This table gives the Young's modulus and Debye temperature of 11 crystals of space group Cmmm that contain tungsten. The figures were calculated, using PBEsol within the unnamed code.

```
crystal     Young's modulus (GPa)  elastic Debye temperature (K)
W4C3                        532.6                         530.12
ThWB4                       483.6                         624.32
NbWO4                       326.8                         574.38
IrWO4                       253.6                         437.20
TiAl6W                      251.2                         586.64
NbAl6W                      237.8                         535.93
ScWO4                       232.8                         522.65
InWO4                       212.0                         451.12
YWO4                        191.5                         448.50
Ti6CoNi2W3                  171.8                         351.13
LaWO4                       136.2                         356.17
```

As a general trend, a crystal with a higher Young's modulus tends to have a higher Debye temperature too. The trend does not hold for W4C3 and TiAl6W. Although the Young's modulus of W4C3 is higher (532.6 GPa against 251.2 GPa), its Debye temperature of 530.12 K is lower than the 586.64 K of TiAl6W. For the Young's modulus, the extremes are W4C3 (532.6 GPa) and LaWO4 (136.2 GPa), the former being the highest and the latter the lowest. Compare IrWO4 and TiAl6W: their Young's moduli are almost equal, at 253.6 GPa and 251.2 GPa, whereas their Debye temperatures differ markedly, at 437.20 K and 586.64 K. Consider ScWO4 232.8 GPa, YWO4 191.5 GPa, LaWO4 136.2 GPa. Here a single element moves down its group, and with each step the Young's modulus becomes smaller.